Densities of states near the Fermi level of crystals of space group P6_3/mmc: calculated values

Calculations with HSE06 in the unnamed plane-wave code provided the densities of states near the Fermi level of the 15 crystals of space group P6_3/mmc collected in the following table. The calculations rest on crystal structures obtained beforehand by relaxation with r2SCAN. The mean atomic mass follows from the formula of each compound and is included for reference, not as a calculated result.

```
crystal  DOS within 0.2 eV of the Fermi level (states/eV per atom)  mean atomic mass (u)
ScP                                                           0.08                    38
V2GaC                                                         0.43                    46
Cu                                                            0.23                    64
OsB2                                                          0.25                    71
InNi3                                                         0.38                    73
SrPdP                                                         0.26                    75
InCu3                                                         0.28                    76
Mg2PtSn                                                       0.16                    91
Ag3Pd                                                         0.25                   108
Ag                                                            0.24                   108
Hf2InN                                                        0.30                   121
Ag3Pt                                                         0.25                   130
NbPt3                                                         0.41                   170
Pt3Sn                                                         0.27                   176
Au                                                            0.24                   197
```

The values of the density of states near the Fermi level span the interval between 0.08 states/eV per atom, found for ScP, and 0.43 states/eV per atom, found for V2GaC. In the present set, the density of states near the Fermi level offers no clear indication of the mean atomic mass.